## Elastic constant C33, longitudinal speed of sound and elastic constant C12 of crystals that contain antimony

Using MACE with MACE-MPA-0, we calculated the elastic constant C33, longitudinal speed of sound and elastic constant C12 for 18 crystals that contain antimony. The table shows what came out.

| crystal | C33 (GPa) | longitudinal speed of sound (km/s) | C12 (GPa) |
|---|---|---|---|
| In2CdGeSb4 (I-42m) | 51.4 | 3.4 | 37.2 |
| AlGa5Sb3As3 (P3m1) | 117.0 | 4.3 | 38.4 |
| Ge3Sb4 (P31c) | 48.6 | 2.7 | 27.9 |
| Sb2CS (P6_3/mmc) | 200.4 | 4.9 | 64.8 |
| B6Sb (R-3m) | 265.6 | 8.3 | 159.7 |
| SbBrO2 (P4/mmm) | 113.6 | 5.5 | 1.4 |
| TaSi2SbO8 (I-4m2) | 417.9 | 7.0 | 92.7 |
| Hf3Sb2S3 (P-62m) | 101.1 | 3.9 | 62.4 |
| Al2Ga2Sb3P (P-4m2) | 88.0 | 4.6 | 25.4 |
| InNi2CuSb (P3m1) | 199.7 | 4.4 | 92.9 |
| MgIn2SbP (P6_3mc) | 73.0 | 3.6 | 30.0 |
| GaIn6Sb7 (R3) | 78.6 | 3.5 | 29.4 |
| GaInSbN (R3m) | 103.0 | 3.7 | 39.2 |
| Al3SbAsP (P3m1) | 131.6 | 5.7 | 49.2 |
| Ga3SbAs2 (P3m1) | 106.9 | 4.1 | 32.8 |
| Al2InSb3 (P3m1) | 88.2 | 4.0 | 31.2 |
| PdPtBiSb (P3m1) | 163.4 | 3.4 | 92.4 |
| Al2SbP (P-4m2) | 102.2 | 5.8 | 38.6 |

Crystals with a higher longitudinal speed of sound mostly have a higher elastic constant C33 as well. The tendency does not hold everywhere. Compare Al2Ga2Sb3P and PdPtBiSb: the longitudinal speed of sound is 4.6 km/s for Al2Ga2Sb3P and 3.4 km/s for PdPtBiSb, while the elastic constant C33 is 88.0 GPa for Al2Ga2Sb3P and 163.4 GPa for PdPtBiSb, so the elastic constant C33 of Al2Ga2Sb3P is lower.